UPET 0.3.1 calculations with PET-OMat-S give the Young's modulus and transverse speed of sound of the 10 crystals of space group C2/m listed here.

```
crystal     Young's modulus (GPa)  transverse speed of sound (km/s)
CrMoB8                      529.4                             6.876
VCrB2                       517.2                             6.082
Ti6CN5                      414.0                             5.628
Sc2Al3InN6                  248.2                             4.707
Ti3WO8                      221.0                             3.836
Ge3C                        151.9                             3.357
Fe6Co                       210.8                             3.214
Ge4Sn3S7                     75.3                             2.579
AlGaSe3                      74.8                             2.474
AgAuPd2                     112.8                             1.783
```

Transverse speed of sound and Young's modulus tend to increase together across the table. One departure: Ge3C exceeds Fe6Co in transverse speed of sound (3.357 km/s against 3.214 km/s), while its Young's modulus of 151.9 GPa is lower than the 210.8 GPa of Fe6Co. CrMoB8 has the highest transverse speed of sound (6.876 km/s), AgAuPd2 the lowest (1.783 km/s).